# Substitution energy, density of states near the Fermi level, change in volume per atom and distance to the site's neighbours across cadmium-doped crystals that contain antimony

The table lists the substitution energy, density of states near the Fermi level, change in volume per atom and distance to the site's neighbours of 6 cadmium-doped crystals that contain antimony, calculated with PBE in the unnamed code.

\begin{tabular}{lrrrrrr}
\hline
crystal & crystal structure & defect & substitution energy (eV) & DOS within 0.4 eV of the Fermi level (states/eV per atom) & change in volume (\%) & mean distance to neighbours (Å) \\
\hline
Tl6BiSb5 & P-4m2 & Cd-doped, cell of 24 atoms & -0.150 & 0.25 & -1.254 & 2.86 \\
Ga4In2Sb5P & Pm & Cd-doped, cell of 24 atoms & 0.349 & 0.16 & -0.674 & 2.77 \\
ScGaInSb3 & I4mm & Cd-doped, cell of 30 atoms & 0.149 & 0.48 & -0.539 & 3.01 \\
InSb & Cmcm & Cd-doped, cell of 24 atoms & 0.127 & 0.40 & -0.285 & 3.16 \\
BaCaSb4 & Pm & Cd-doped, cell of 24 atoms & 0.160 & 0.32 & -0.266 & 2.95 \\
Hf6NiSb2 & P-62m & Cd-doped, cell of 27 atoms & 1.893 & 0.73 & 0.042 & 3.01 \\
\hline
\end{tabular}

Crystals with a higher density of states near the Fermi level mostly have a larger distance to the site's neighbours as well. The trend fails for Cd-doped Hf6NiSb2 against Cd-doped InSb: Cd-doped Hf6NiSb2 leads in density of states near the Fermi level (0.73 states/eV per atom against 0.40 states/eV per atom), but its distance to the site's neighbours is smaller (3.01 Å against 3.16 Å).

The energies listed are for neutral defects, with the pure elements as the source and sink of atoms.